### Calculated maximum atomic spin moments for crystals of four elements

This entry lists 19 crystals of four elements together with their maximum atomic spin moments, which I obtained from r2SCAN calculations in VASP. The crystal structures were relaxed beforehand with PBE+U, not with the method used here. Mean atomic masses follow from the formulas and are given here only for comparison.

| crystal | structure | max. spin moment of an atom (μB) | mean atomic mass (u) |
|---|---|---|---|
| V2Cr2O3F9 | C2 | 2.9 | 26.6 |
| NaCaCo2F7 | Imma | 2.8 | 28.5 |
| ZnAl2Fe2O7 | C2/c | 4.1 | 28.6 |
| Ca2FeNiO5 | Ima2 | 4.0 | 30.5 |
| NaNbCrO5 | C2/c | 1.8 | 31.0 |
| Co3AsO4F3 | R3 | 2.7 | 33.9 |
| V3CdFe8O16 | Pmm2 | 4.0 | 34.6 |
| LiV4Cd3O12 | R-3 | 1.0 | 37.0 |
| Rb2VCu3F10 | C2/m | 1.9 | 37.7 |
| YV2AgO6 | Pmn2_1 | 1.0 | 39.5 |
| Mn2InAsO6 | Cmcm | 4.5 | 39.6 |
| BaYV2O6 | P-1 | 1.7 | 42.4 |
| CaLaCoO4 | P2_12_12_1 | 1.8 | 43.1 |
| Sr3Nb2NiO9 | P-3m1 | 1.7 | 43.4 |
| Sr3FeMoO7 | I4mm | 4.0 | 43.9 |
| CsRb4Fe3O6 | I-42d | 3.9 | 52.7 |
| Ba3ScVO6 | C2/c | 1.8 | 54.9 |
| Mn2Bi3Sb3O14 | R-3m | 4.5 | 60.3 |
| ZrCrPb2O6 | Pmm2 | 2.0 | 65.4 |

Mean maximum atomic spin moment: 4.0 μB over the 5 crystals that contain iron, 2.3 μB over the rest. As far as I can tell, the maximum atomic spin moment and the mean atomic mass vary independently in this table.

These results say nothing about whether each crystal can actually be made, and some exist only on paper.